Listed below are 10 point defects in crystals that contain sodium together with their gap between filled and empty levels and defect formation energy. Each value comes from a calculation with PBEsol in Quantum ESPRESSO.

```json
[
  {"crystal": "NaLiNb2O6", "crystal structure": "R3", "defect": "Na-on-Li antisite, cell of 40 atoms", "gap between filled and empty levels (eV)": 3.1, "defect formation energy (eV)": 0.374},
  {"crystal": "Na2LiSbO4", "crystal structure": "P-6m2", "defect": "Na-on-Li antisite, −1% biaxial strain in the (0001) plane, cell of 32 atoms", "gap between filled and empty levels (eV)": 0.0, "defect formation energy (eV)": 0.840},
  {"crystal": "Na4Ag4Te2SeS", "crystal structure": "I4mm", "defect": "Te vacancy, cell of 23 atoms", "gap between filled and empty levels (eV)": 0.5, "defect formation energy (eV)": 1.903},
  {"crystal": "NaZnAs", "crystal structure": "P4/nmm", "defect": "Na-on-As antisite, +2.25% biaxial strain in the (001) plane, cell of 24 atoms", "gap between filled and empty levels (eV)": 0.0, "defect formation energy (eV)": 2.623},
  {"crystal": "NaSr2ClO6", "crystal structure": "Fm-3m", "defect": "Na vacancy, cell of 39 atoms", "gap between filled and empty levels (eV)": 0.0, "defect formation energy (eV)": 2.787},
  {"crystal": "NaNbO3", "crystal structure": "R-3", "defect": "Nb-on-Na antisite, cell of 40 atoms", "gap between filled and empty levels (eV)": 0.2, "defect formation energy (eV)": 3.101},
  {"crystal": "Na2AlCoO4", "crystal structure": "C2/m", "defect": "Co vacancy, cell of 31 atoms", "gap between filled and empty levels (eV)": 0.0, "defect formation energy (eV)": 3.973},
  {"crystal": "NaInO2", "crystal structure": "R-3m", "defect": "O vacancy, cell of 27 atoms", "gap between filled and empty levels (eV)": 1.5, "defect formation energy (eV)": 4.340},
  {"crystal": "Na3ClO", "crystal structure": "Pm-3m", "defect": "O vacancy, cell of 34 atoms", "gap between filled and empty levels (eV)": 1.2, "defect formation energy (eV)": 4.784},
  {"crystal": "NaSbO3", "crystal structure": "R-3", "defect": "Na vacancy, cell of 39 atoms", "gap between filled and empty levels (eV)": 0.0, "defect formation energy (eV)": 5.298}
]
```

The gap between filled and empty levels does not follow the defect formation energy in any clear way across this set. Each defect is neutral, and the pure elements serve as the source and sink for the atoms exchanged.